### Calculated distance to the site's neighbours and change in volume per atom of point defects in crystals that contain titanium

The distance to the site's neighbours and change in volume per atom of 19 point defects in crystals that contain titanium were calculated with PBEsol. The program was GPAW 26.7.0. The results are in the table.

\begin{tabular}{lrrrr}
\hline
crystal & crystal structure & defect & mean distance to neighbours (Å) & change in volume (\%) \\
\hline
TiTa3C4 & C2/m & 25\% S & 2.4869 & 11.02 \\
Ti4C3 & C2/m & 25\% Pb, +3\% biaxial strain in the (10-10) plane & 2.3030 & 7.19 \\
SrTiO3 & cubic perovskite & 14.3\% In & 2.0888 & 3.11 \\
Ti5Ga4 & P6\_3/mcm & 10\% Hf & 2.9395 & 1.98 \\
HfTiSi3Ge & C2 & 25\% Sb & 2.8206 & 1.83 \\
ZrTiSi4 & F222 & In-doped, cell of 36 atoms & 2.9448 & 1.82 \\
HfTiN2 & P4/mmm & 25\% C & 2.2005 & 1.46 \\
MgZrTiO5 & Amm2 & 10\% N & 2.0987 & 1.37 \\
TiSi2 & Fddd & Sc-doped, cell of 36 atoms & 2.7113 & 1.23 \\
KLaTi2O6 & Amm2 & 8.33\% F & 2.1425 & 1.17 \\
Ti2Si3Ge & C222 & Ga-doped, cell of 24 atoms & 2.8549 & 1.03 \\
Ti3NbSi4 & Pmmm & 8.33\% Hf, +1\% biaxial strain in the (001) plane & 2.8209 & 0.66 \\
Ti4Si3Ge & Pmmm & 6.25\% Nb & 2.7774 & 0.48 \\
ZrTiN2 & C2/m & 16.7\% Hf & 2.1988 & -0.17 \\
Ti & hcp & Mo-doped, +1.6\% biaxial strain in the (0001) plane, cell of 36 atoms & 2.8712 & -0.18 \\
Ti3AlC2 & P6\_3/mmc & 16.7\% Mo & 2.0889 & -1.18 \\
BaTiO3 & Amm2 & Sr-doped, cell of 30 atoms & 2.7909 & -1.30 \\
TiSiC2 & P3m1 & B-doped, cell of 36 atoms & 1.7602 & -1.67 \\
ZrHf4TiN6 & Cm & 25\% Nb & 2.2191 & -1.69 \\
\hline
\end{tabular}

Of all the crystals, TiTa3C4 with 25% S has the largest change in volume per atom. It is 11.02 %. At the other end stands ZrHf4TiN6 with 25% Nb, with −1.69 %. Is the distance to the site's neighbours related to the change in volume per atom here? The table shows no clear link.